Films with (110) faces compared by ionisation energy, surface energy relative to the bulk and H2, electron affinity and band gap

Below are ionisation energy, surface energy relative to the bulk and H2, electron affinity and band gap of 6 films with (110) faces, calculated with PBEsol using GPAW.

```
crystal     crystal structure              film  ionisation energy (eV)  surface energy against bulk and H2 (J/m²)  electron affinity (eV)  band gap (eV)
SiC(110)          zinc blende   6.2 Å, H-capped                    5.15                                      -0.04                    2.82            2.3
Si(110)               diamond   7.7 Å, H-capped                    4.73                                       0.18                    3.63            1.1
Ge(110)               diamond   6.0 Å, H-capped                    4.56                                       0.37                    3.43            1.1
Sn(110)               diamond  11.6 Å, H-capped                    4.45                                       0.48                    4.10            0.3
Ge3Sn(110)               C2/m  11.9 Å, H-capped                    4.40                                       0.42                    3.93            0.5
C(110)                diamond  22.7 Å, H-capped                    2.93                                      -0.79                    0.96            2.0
```

Sn(110) tops the table in electron affinity with 4.10 eV, while C(110) sits at the bottom with 0.96 eV. A higher surface energy relative to the bulk and H2 usually goes with a larger electron affinity. Ge(110) and Si(110) go against this: Ge(110) has the higher surface energy relative to the bulk and H2 (0.37 J/m² vs 0.18 J/m²), yet its electron affinity is smaller (3.43 eV vs 3.63 eV).